Table of elastic constant C44, formation energy, mean nearest-neighbour distance and Young's modulus for crystals that contain phosphorus

Listed below are 18 crystals that contain phosphorus together with their elastic constant C44, formation energy, mean nearest-neighbour distance and Young's modulus. All values were calculated with PET-OMAD-S+D3(BJ) using UPET.

```
crystal	structure	C44 (GPa)	formation energy (eV/atom)	mean nearest-neighbour distance (Å)	Young's modulus (GPa)
NaSrIn3P4	P-43m	10	-0.24	2.618	35.59
Zn2PCl	P3m1	8	-0.37	2.309	45.65
NaCdP	P6_3mc	8	-0.20	2.604	46.77
Zn2PBr	R3m	9	-0.36	2.331	46.90
In4SbAs2P	P-42m	33	-0.08	2.595	63.66
In5SbAs2P2	I-4m2	34	-0.09	2.590	64.65
Al4In3As4P3	R3m	28	-0.26	2.457	84.44
Al5SbAs2P2	I-4m2	47	-0.33	2.419	90.84
Ga3In2P5	R3m	32	-0.25	2.381	94.54
AlGa2As2P	I-4m2	50	-0.33	2.388	97.99
Al2AsP	R3m	34	-0.43	2.371	99.22
Al5As2P3	I-4m2	52	-0.45	2.372	100.85
Al5As2P3	R3m	34	-0.44	2.365	101.57
WPBr	R3m	24	-0.20	2.472	103.73
Ga4InP5	I-4m2	53	-0.32	2.356	104.86
Al5AsP4	I-4	54	-0.48	2.356	105.53
AlGa3P4	P-43m	59	-0.41	2.336	113.88
AlB3P4	P-43m	107	-0.22	2.034	220.32
```

Crystals with a higher Young's modulus tend to have a higher elastic constant C44 as well. This does not hold for every pair. WPBr has a higher Young's modulus than Al5SbAs2P2 (103.73 GPa against 90.84 GPa), but a lower elastic constant C44 (24 GPa against 47 GPa). Averaged over the 9 crystals that contain aluminium, the elastic constant C44 is 52 GPa. For the remaining crystals, the average is 23 GPa.